# Table of ionisation energy and electron affinity, films with (110) faces

The table below lists the ionisation energy and electron affinity of 18 films with (110) faces, calculated with PBE in Quantum ESPRESSO.

```
crystal         crystal structure                     film  ionisation energy (eV)  electron affinity (eV)
Ga3SbP2(110)                    –  12 Å, Sb at the surface                   4.087                     3.8
B7As2P5(110)                    –  11 Å, As at the surface                   5.257                     4.9
K2IBr(110)                 P4/mmm                    8.9 Å                   5.197                     2.0
Mg2As2O7(110)                C2/m                   10.3 Å                   7.629                     4.4
NbCrO4(110)                I4_1md                    4.7 Å                   5.803                     5.0
BaO(110)                rock salt                    9.9 Å                   2.634                     1.3
Ba3ZnP2S(110)              P4/mmm                    6.6 Å                   3.325                     2.5
Ge2N2O(110)                  Imm2                    8.8 Å                   6.834                     5.1
LaH3(110)                   Fm-3m                    5.9 Å                   2.664                     1.6
Sc4AlN5(110)               I4/mmm                    6.7 Å                   3.587                     3.0
Cd5Te3Se2(110)                  –  12 Å, Se at the surface                   5.393                     4.4
GaInN2(110)                 I-42d                    5.1 Å                   5.178                     4.6
InP(110)              zinc blende                   10.5 Å                   5.183                     4.1
MgZnTe2(110)               Pmc2_1                    7.8 Å                   5.542                     3.4
Pb5TeS4(110)                 C2/m                    8.2 Å                   4.632                     3.5
NiPt3S4(110)                 Pmmm                   12.0 Å                   5.329                     5.2
ZrSiO4(110)              I4_1/amd                    4.7 Å                   7.776                     3.9
InSb(110)             zinc blende                    9.3 Å                   4.581                     3.9
```

NiPt3S4(110) shows the largest electron affinity, 5.2 eV, whereas BaO(110) shows the smallest, 1.3 eV. A higher ionisation energy generally goes together with a larger electron affinity in this table. Comparing MgZnTe2(110) with GaInN2(110) gives a counterexample. The ionisation energy is higher for MgZnTe2(110) (5.542 eV against 5.178 eV), while the electron affinity is smaller (3.4 eV against 4.6 eV). Although the ionisation energy is almost identical for K2IBr(110) and GaInN2(110), at 5.197 eV and 5.178 eV, their electron affinity differs markedly: 2.0 eV against 4.6 eV.